### Results: defect formation energy and gap between filled and empty levels of point defects in crystals that contain tungsten

Below are the defect formation energy and gap between filled and empty levels of 9 point defects in crystals that contain tungsten. Every value was computed with rev-vdW-DF2 using Quantum ESPRESSO.

| crystal | crystal structure | defect | defect formation energy (eV) | gap between filled and empty levels (eV) |
|---|---|---|---|---|
| WMoTe4 | P-6m2 | Te interstitial, cell of 25 atoms | 4.09 | 0.0 |
| WMoO6 | Pm | W-on-Mo antisite, cell of 32 atoms | -0.53 | 1.4 |
| WMoSe2S2 | P3m1 | Cu interstitial, cell of 25 atoms | 1.23 | 0.0 |
| W4Se7S | P3m1 | W interstitial, cell of 37 atoms | 4.62 | 0.0 |
| WMo3Te8 | Pmm2 | Mo interstitial, cell of 25 atoms | 2.87 | 0.0 |
| W3MoSe8 | Pmm2 | Se vacancy (site 2 of 4), cell of 23 atoms | 3.12 | 0.6 |
| WTeSe | P-6m2 | Te-on-Se antisite, −0.5% biaxial strain in the (0001) plane, cell of 24 atoms | 0.78 | 0.7 |
| WS2 | P6_3/mmc | S-on-W antisite, cell of 24 atoms | 7.13 | 0.1 |
| WMoSe4 | P-6m2 | W-on-Mo antisite, cell of 24 atoms | 0.35 | 0.9 |

There is a general tendency here: where the gap between filled and empty levels is larger, the defect formation energy is usually lower. Comparing the S-on-W antisite in WS2 and the Cu interstitial in WMoSe2S2 shows an exception. The gap between filled and empty levels is larger for the S-on-W antisite in WS2 (0.1 eV) than for the Cu interstitial in WMoSe2S2 (0.0 eV). The defect formation energy, however, is higher for the S-on-W antisite in WS2 (7.13 eV) than for the Cu interstitial in WMoSe2S2 (1.23 eV). Averaged over the 3 entries that contain sulfur, the gap between filled and empty levels comes to 0.0 eV, against 0.6 eV for the remaining crystals. All defects are taken as neutral, with energies referred to the pure elements for any atoms added or removed.